Mean nearest-neighbour distance, density of states near the Fermi level and surface energy for a set of films with (001) faces that contain copper

We report calculated mean nearest-neighbour distance, density of states near the Fermi level and surface energy for 14 films with (001) faces that contain copper. Calculations used PBEsol in VASP 6.6.1.

```
crystal	crystal structure	film	mean nearest-neighbour distance (Å)	DOS within 0.2 eV of the Fermi level (states/eV per atom)	surface energy (J/m²)
Ti2Cu(001)	I4/mmm	10.6 Å	2.650	1.765	2.799
Ni2CuRu2(001)	C2/m	10.8 Å	2.463	1.488	3.517
Co3Cu2(001)	C2/m	3.9 Å	2.348	1.187	2.364
BaCuO2(001)	Cmcm	6.0 Å	2.046	0.897	0.813
CoCu2(001)	I4/mmm	16.5 Å	2.452	0.879	1.839
CoCu5(001)	P2/m	18.5 Å	2.473	0.649	1.700
CuAsS(001)	Pnma	10.7 Å	2.217	0.430	1.057
NiCu6(001)	C2/m	15.0 Å	2.474	0.421	1.929
Cu5Pt(001)	P2/m	6.2 Å	2.528	0.419	1.768
Al4Cu(001)	Immm	21.1 Å	2.698	0.388	1.026
Zn2Cu5(001)	C2/m	17.5 Å	2.498	0.339	1.783
CuAg(001)	C2/m	8.6 Å	2.557	0.312	1.300
Al3Cu2(001)	Immm	6.9 Å	2.635	0.292	1.024
MgCuAs(001)	P4/nmm	12.5 Å	2.594	0.086	0.659
```

Ni2CuRu2(001) has the highest surface energy in the table (3.517 J/m²), and MgCuAs(001) has the lowest surface energy (0.659 J/m²). Crystals with a higher surface energy tend to have a higher density of states near the Fermi level. For Zn2Cu5(001) and BaCuO2(001) the trend does not hold: Zn2Cu5(001) has the higher surface energy (1.783 J/m², 0.813 J/m² for BaCuO2(001)), and its density of states near the Fermi level of 0.339 states/eV per atom is lower than the 0.897 states/eV per atom of BaCuO2(001).